Values of shear modulus and volume per atom for 12 crystals that contain antimony follow. They were calculated with MACE-MPA-0 in MACE.

```
crystal         structure  shear modulus (GPa)  volume per atom (Å³)
GaSbSe3                Cc                 8.95                 29.99
In4SbAs2P             I-4                20.00                 30.30
AlGaIn3Sb5             Cm                20.23                 33.42
Ni3Ag3Sb2            P4mm                20.90                 16.51
Na2La2Sb2O           Imm2                25.01                 27.49
AlGa3Sb2As2          Amm2                27.94                 26.63
AlBSbP         I2_12_12_1                30.07                 19.44
Al2Ga4Sb2AsP3          Cm                35.41                 24.11
ScSbO3                R3m                36.46                 15.41
ScNbAlGaSb2            Cm                38.35                 20.01
MoSb            CsCl type                83.19                 18.10
Ba2ScSbO6           Fm-3m                92.31                 14.31
```

- The shear modulus ranges from 8.95 GPa for GaSbSe3 to 92.31 GPa for Ba2ScSbO6.
- On the whole, the volume per atom is smaller where the shear modulus is higher.
- The trend does not hold for Al2Ga4Sb2AsP3 and Ni3Ag3Sb2. Al2Ga4Sb2AsP3 has the higher shear modulus, 35.41 GPa against 20.90 GPa, but its volume per atom is larger, 24.11 Å³ against 16.51 Å³.
- Averaged over the 3 crystals that contain scandium, the shear modulus is 55.71 GPa. Over the others it is 30.19 GPa.